## Worked example: elastic constant C11, elastic constant C44 and minimum optical phonon frequency of crystals that contain indium

The table below lists the calculated elastic constant C11, elastic constant C44 and minimum optical phonon frequency of 16 crystals that contain indium, obtained with PBE in the unnamed code.

```json
[
  {"crystal": "InNiCu2 (F-43m)", "C11 (GPa)": 125.7, "C44 (GPa)": 68.5, "min. optical phonon at Γ (cm⁻¹)": 138.1},
  {"crystal": "InBPN (P3m1)", "C11 (GPa)": 233.2, "C44 (GPa)": 48.0, "min. optical phonon at Γ (cm⁻¹)": 129.5},
  {"crystal": "YSc3InN5 (R3m)", "C11 (GPa)": 358.8, "C44 (GPa)": 102.3, "min. optical phonon at Γ (cm⁻¹)": 85.1},
  {"crystal": "In2CdO4 (spinel)", "C11 (GPa)": 164.7, "C44 (GPa)": 59.3, "min. optical phonon at Γ (cm⁻¹)": 83.1},
  {"crystal": "GaInAs2N4 (P3m1)", "C11 (GPa)": 149.3, "C44 (GPa)": 51.9, "min. optical phonon at Γ (cm⁻¹)": 76.8},
  {"crystal": "LiIn2CuS4 (I-4)", "C11 (GPa)": 64.0, "C44 (GPa)": 29.9, "min. optical phonon at Γ (cm⁻¹)": 76.1},
  {"crystal": "TiNbInC (P-6m2)", "C11 (GPa)": 270.1, "C44 (GPa)": 97.1, "min. optical phonon at Γ (cm⁻¹)": 64.4},
  {"crystal": "ZnInTlO4 (R3m)", "C11 (GPa)": 179.7, "C44 (GPa)": 39.4, "min. optical phonon at Γ (cm⁻¹)": 59.5},
  {"crystal": "In3AsP2 (I-4m2)", "C11 (GPa)": 99.0, "C44 (GPa)": 37.5, "min. optical phonon at Γ (cm⁻¹)": 54.1},
  {"crystal": "GaIn2SbAs2 (P-3m1)", "C11 (GPa)": 79.9, "C44 (GPa)": 30.0, "min. optical phonon at Γ (cm⁻¹)": 48.8},
  {"crystal": "In2AsP (R3m)", "C11 (GPa)": 94.9, "C44 (GPa)": 24.4, "min. optical phonon at Γ (cm⁻¹)": 47.6},
  {"crystal": "Ga5In3N8 (P3m1)", "C11 (GPa)": 250.0, "C44 (GPa)": 63.6, "min. optical phonon at Γ (cm⁻¹)": 43.9},
  {"crystal": "Al3GaIn2P6 (P3m1)", "C11 (GPa)": 129.6, "C44 (GPa)": 32.9, "min. optical phonon at Γ (cm⁻¹)": 39.7},
  {"crystal": "In2AsP (P3m1)", "C11 (GPa)": 91.7, "C44 (GPa)": 22.6, "min. optical phonon at Γ (cm⁻¹)": 36.1},
  {"crystal": "AlGaIn2Sb4 (P3m1)", "C11 (GPa)": 73.0, "C44 (GPa)": 18.8, "min. optical phonon at Γ (cm⁻¹)": 28.8},
  {"crystal": "Zn4AlInO7 (P6_3/mmc)", "C11 (GPa)": 212.7, "C44 (GPa)": 45.6, "min. optical phonon at Γ (cm⁻¹)": 26.8}
]
```

As a rule, though not without exceptions, a higher elastic constant C44 goes together with a higher elastic constant C11 in this table. Compare InNiCu2 with Zn4AlInO7. With 68.5 GPa against 45.6 GPa, InNiCu2 has the higher elastic constant C44, and still its elastic constant C11 is lower: 125.7 GPa against 212.7 GPa.

Averaged over the 4 crystals that contain nitrogen, the elastic constant C44 comes to 66.5 GPa, compared with 42.2 GPa for the rest. At the top of the range stands YSc3InN5, with an elastic constant C44 of 102.3 GPa. At the bottom stands AlGaIn2Sb4, with 18.8 GPa.